Films that contain platinum: calculated work function and density of states near the Fermi level

All entries in the table below, the work function and density of states near the Fermi level of 8 films that contain platinum, are results of calculations with LDA performed in GPAW 26.7.0. All structures were first relaxed with PBEsol and then used as they were.

| crystal | crystal structure | film | work function (eV) | DOS within 0.2 eV of the Fermi level (states/eV per atom) |
|---|---|---|---|---|
| Pt2Si(101) | I4/mmm | 9.8 Å | 5.253 | 0.3 |
| PtTeSe(11-20) | P3m1 | 5.9 Å | 5.402 | 0.4 |
| Ba3GaPt2Si3(001) | – | 10 Å, Ga at the surface | 3.325 | 0.4 |
| Pt2SiGe(100) | Pmn2_1 | 7.3 Å | 5.054 | 0.4 |
| Y3CdHg2Pt3(110) | – | 8 Å, Hg at the surface | 4.106 | 0.6 |
| Pt2Sn3(0001) | P6_3/mmc | 19.5 Å | 4.227 | 0.4 |
| Sc4Hf2Pt9Si6(010) | – | 13 Å, Hf at the surface | 4.407 | 0.4 |
| PtIr4(110) | I4/m | 4.3 Å | 5.508 | 1.7 |

The work function spans a range from 3.325 eV for Ba3GaPt2Si3(001) to 5.508 eV for PtIr4(110). In this table, the work function and the density of states near the Fermi level show no clear relation to each other.